# Summary of density and volume per atom for crystals that contain arsenic

The density and volume per atom of 15 crystals that contain arsenic were calculated with SIESTA 5.4.2 at the PBEsol level and are collected in the table. The mean atomic mass is not a calculated result but follows from the formula.

| crystal | structure | density (g/cm³) | mean atomic mass (u) | volume per atom (Å³) |
|---|---|---|---|---|
| AlFeAs2O6 | R3m | 4.54 | 32.87 | 12.021 |
| Al2AsP | P3m1 | 3.02 | 39.96 | 21.974 |
| AlFeAs2S6 | R3m | 3.41 | 42.50 | 20.708 |
| GaAs3N4 | P-4m2 | 5.18 | 43.81 | 14.041 |
| Li4GaIn2As | C2/m | 4.81 | 50.26 | 17.351 |
| ScAs | zinc blende | 3.61 | 59.94 | 27.533 |
| AlInAsP | Pmm2 | 4.21 | 61.92 | 24.402 |
| Ga3InAs4 | P-43m | 5.27 | 77.96 | 24.582 |
| Rb3As | P6_3/mmc | 3.31 | 82.83 | 41.525 |
| AlGaIn2SbAs3 | Cm | 5.12 | 84.11 | 27.269 |
| In4As3N | P-43m | 5.79 | 87.26 | 25.022 |
| In4SbAs2P | Cm | 5.39 | 95.23 | 29.339 |
| AlIn4Sb3As2 | R3m | 5.29 | 100.14 | 31.411 |
| SbAsTe2Se | C2 | 6.07 | 106.17 | 29.048 |
| InTlAs2 | P-4m2 | 6.57 | 117.26 | 29.638 |

Rb3As has the largest volume per atom in the table (41.525 Å³), and AlFeAs2O6 the smallest volume per atom (12.021 Å³). On the whole, the volume per atom is larger where the mean atomic mass is higher. Not every pair fits. SbAsTe2Se has a mean atomic mass of 106.17 u and Rb3As one of 82.83 u, yet the volume per atom of SbAsTe2Se (29.048 Å³) is smaller than that of Rb3As (41.525 Å³). Rb3As and AlGaIn2SbAs3 are close in mean atomic mass, 82.83 u against 84.11 u, but not in volume per atom, 41.525 Å³ against 27.269 Å³.